Computed density, formation energy and lattice parameter a for crystals of space group P3m1 that contain nitrogen

Using VASP 6.6.1 and PBE, we obtained the density, formation energy and lattice parameter a of 13 crystals of space group P3m1 that contain nitrogen, listed in the table that follows. The mean atomic mass needs no calculation beyond the formula of each crystal.

| crystal | density (g/cm³) | formation energy (eV/atom) | a (Å) | mean atomic mass (u) |
|---|---|---|---|---|
| Na4PNCl2 | 2.01 | -0.92 | 4.0679 | 26.0 |
| Sc5Al3N8 | 3.33 | -1.49 | 3.4041 | 26.1 |
| AlGa3P2N2 | 4.29 | -0.33 | 3.5218 | 40.8 |
| NbAlN2 | 5.06 | -0.89 | 3.1620 | 37.0 |
| AlInAs2N4 | 5.13 | 0.28 | 3.6218 | 43.5 |
| GaSbN2 | 5.35 | 0.23 | 3.2640 | 54.9 |
| AlGa5Sb3N3 | 5.48 | -0.10 | 3.3107 | 65.2 |
| Ga2BiN3 | 7.51 | 0.07 | 3.3312 | 65.1 |
| Zr3Mo3CN5 | 7.94 | -0.85 | 3.1715 | 53.6 |
| ZrWN | 11.34 | -0.63 | 3.1634 | 96.4 |
| Hf3Mo3CN5 | 11.34 | -0.87 | 3.1688 | 75.4 |
| TiTa4NbC2N4 | 11.87 | -0.89 | 2.9836 | 78.7 |
| TaW2MoCN3 | 13.80 | -0.42 | 2.8933 | 87.3 |

Na4PNCl2 has the largest lattice parameter a in the table, at 4.0679 Å, and TaW2MoCN3 has the smallest lattice parameter a, at 2.8933 Å. On the whole, the lattice parameter a falls as the density rises.

One exception is given by Ga2BiN3 and NbAlN2: the density is higher for Ga2BiN3 (7.51 g/cm³) than for NbAlN2 (5.06 g/cm³), while the lattice parameter a is larger for Ga2BiN3 (3.3312 Å) than for NbAlN2 (3.1620 Å). Of the crystals listed, 4 contain carbon. Their lattice parameter a averages 3.0543 Å, against 3.4274 Å for the remaining ones.